The table below lists the formation energy and transverse speed of sound of 11 crystals that contain phosphorus, calculated with PET-OMAD-S in UPET 0.3.1.

```
crystal              formation energy (eV/atom)  transverse speed of sound (km/s)
AgHgPS3 (Cc)                            -0.1695                               1.6
KSnP (P6_3mc)                           -0.3695                               2.2
GaIn3As3P (R3m)                         -0.1942                               2.3
Ga2In3AsP4 (R3m)                        -0.2331                               2.6
Ga3As2P (I-4m2)                         -0.3365                               2.8
In2B2SbAs2P (C2)                         0.0556                               2.9
Ta2AsP (Pc)                             -0.7967                               2.9
Al4GaInAs4P2 (Pmm2)                     -0.3965                               3.0
Al2GaAs2P (P3m1)                        -0.4295                               3.2
Al5InAsP5 (R3)                          -0.4784                               3.5
Sc2PC2 (I4/mmm)                         -0.5418                               4.2
```

In most cases, the crystal with the higher transverse speed of sound has the lower formation energy. An example that does not fit is In2B2SbAs2P, whose transverse speed of sound (2.9 km/s) is higher than that of KSnP (2.2 km/s), although its formation energy (0.0556 eV/atom) is higher than that of KSnP (-0.3695 eV/atom). Likewise, Al2GaAs2P has a higher transverse speed of sound than Ta2AsP, at 3.2 km/s compared with 2.9 km/s, and still its formation energy is higher, with -0.4295 eV/atom for Al2GaAs2P against -0.7967 eV/atom for Ta2AsP. The mean formation energy is -0.2493 eV/atom among the 5 crystals that contain indium and -0.4406 eV/atom among all others.